## The distance to the site's neighbours and change in volume per atom of point defects in crystals that contain tantalum

Here I collect 18 point defects in crystals that contain tantalum together with their distance to the site's neighbours and change in volume per atom. All values come from my own r2SCAN calculations in VASP.

```
crystal	crystal structure	defect	mean distance to neighbours (Å)	change in volume (%)
TiTaSi2Ge2	C2	8.33% In	2.82	1.81
TaNbP2	Imm2	11.1% Hf	2.58	0.74
TaNb5N6	R32	5% Bi	2.43	1.64
HfTaC2	P4/mmm	O-doped, cell of 32 atoms	2.39	0.27
HfTaNb2C4	Cmmm	12.5% O	2.35	0.09
TaNbCN	P3m1	25% O	2.29	0.14
ZrTa4C5	R-3m	Mo-doped, cell of 40 atoms	2.28	-1.05
Ta3Nb5N8	P3m1	4.17% O	2.26	0.09
TaN	WC type	Hf-doped, cell of 36 atoms	2.26	0.51
TaC	rock salt	Ir-doped, cell of 32 atoms	2.23	-0.20
Ta2Nb3VN6	P3m1	5.56% O	2.21	0.14
TaMoC2	Imm2	25% W	2.20	-1.29
TaMoN2	P-3m1	12.5% C	2.18	1.04
Ta2VN3	P-6	8.33% Hf	2.18	0.47
LuYTa2O8	P2	Hf-doped, cell of 24 atoms	2.10	0.02
Ta2NbVO10	Pm	10% N	2.01	1.10
Ti2TaSi3C6	P3m1	16.7% N	1.98	-1.41
TaVO5	Pnma	Sn-doped, cell of 28 atoms	1.91	2.66
```

At one end of the range in distance to the site's neighbours stands TiTaSi2Ge2 with 8.33% In with 2.82 Å, at the other Sn-doped TaVO5 with 1.91 Å. If there is a connection between distance to the site's neighbours and change in volume per atom in these crystals, the table does not show it clearly.